**Calculated volume per atom, density and band gap for crystals of space group P6_3**

We look at 12 crystals of space group P6_3 in this table. The volume per atom, density and band gap were calculated with PBEsol, using Quantum ESPRESSO 7.5. Mean atomic mass comes straight from the chemical formula, not from the calculations.

```
crystal   volume per atom (Å³)  density (g/cm³)  mean atomic mass (u)  band gap (eV)
YH3O3                    8.323            3.988                 19.99          4.015
LiNbO3                   9.868            4.976                 29.57          3.185
SiCO4                   11.572            2.489                 17.35          6.115
CuIO3                   14.044            5.639                 47.69          1.175
KAlSiO4                 14.438            2.599                 22.59          4.558
InIO3                   15.130            6.359                 57.94          0.000
AgIO3                   16.180            5.804                 56.55          2.032
RbNaBeF4                16.438            2.792                 27.64          6.251
SiGeO4                  16.554            2.754                 27.45          4.349
CsNaBeF4                17.825            3.206                 34.41          6.362
SnSiO4                  19.148            3.047                 35.13          3.068
Si3Sb4                  31.434            4.311                 81.61          0.000
```

The 3 crystals that contain iodine have a mean band gap of 1.069 eV. For the others the mean is 4.211 eV. In most cases a larger band gap goes with a lower mean atomic mass. CsNaBeF4 and YH3O3 break the pattern. CsNaBeF4 has the larger band gap, at 6.362 eV against 4.015 eV. Its mean atomic mass, 34.41 u, is higher than the 19.99 u of YH3O3.